## Distance to the site's neighbours and maximum gap near the Fermi level of tungsten-doped crystals

Here you find calculated distance to the site's neighbours and maximum gap near the Fermi level for 8 tungsten-doped crystals. The method is PBE, and the program is the unnamed code.

```
crystal    crystal structure                     defect  mean distance to neighbours (Å)  max. gap near the Fermi level (eV)
Ca2NbBiO6               Amm2  W-doped, cell of 40 atoms                           1.8326                               2.307
Mn5O8                   C2/m  W-doped, cell of 26 atoms                           1.8960                               0.216
TaAlN2O                   Cc  W-doped, cell of 30 atoms                           1.8992                               2.235
TaNbO5                  Immm  W-doped, cell of 28 atoms                           1.9075                               1.806
K2TaNbO6              P4/mmm  W-doped, cell of 40 atoms                           1.9572                               1.411
TaNbAl2O8               Pnc2  W-doped, cell of 48 atoms                           1.9827                               2.574
HfO2                  P2_1/c  W-doped, cell of 24 atoms                           2.1220                               2.513
NbAu3Se3S                R3m  W-doped, cell of 32 atoms                           2.4272                               0.383
```

In this table, maximum gap near the Fermi level and distance to the site's neighbours show no clear relation.